The longitudinal speed of sound and shear modulus of 8 crystals that contain palladium have been calculated with PET-MAD-S 1.6, using UPET. The results are collected in the following table.

| crystal | structure | longitudinal speed of sound (km/s) | shear modulus (GPa) |
|---|---|---|---|
| LiAgPdH2 | Cmcm | 3.7 | 21.23 |
| LaPd3 | Cu3Au type | 4.0 | 43.73 |
| Cu3Pd | Cu3Au type | 4.6 | 54.51 |
| MgPd | R-3m | 4.2 | 23.59 |
| Ag3Pd | Cu3Au type | 3.6 | 30.82 |
| Pd2SiSn | Pmn2_1 | 4.5 | 46.69 |
| TaNbPd2 | Pmma | 4.5 | 45.23 |
| Au3Pd | Cu3Au type | 3.0 | 28.82 |

Where the shear modulus is higher, the longitudinal speed of sound is mostly higher too. Against the trend, a higher shear modulus is found for Ag3Pd than for MgPd (30.82 GPa and 23.59 GPa), whereas the longitudinal speed of sound of Ag3Pd is lower: 3.6 km/s, compared with 4.2 km/s. Au3Pd and LiAgPdH2 also depart from the tendency. Although a higher shear modulus is obtained for Au3Pd (28.82 GPa, compared with 21.23 GPa for LiAgPdH2), its longitudinal speed of sound of 3.0 km/s is lower than the 3.7 km/s found for LiAgPdH2. The shear modulus is seen to fall at every step of the series Cu3Pd 54.51 GPa, Ag3Pd 30.82 GPa, Au3Pd 28.82 GPa, in which a single element is replaced by the next one down its group.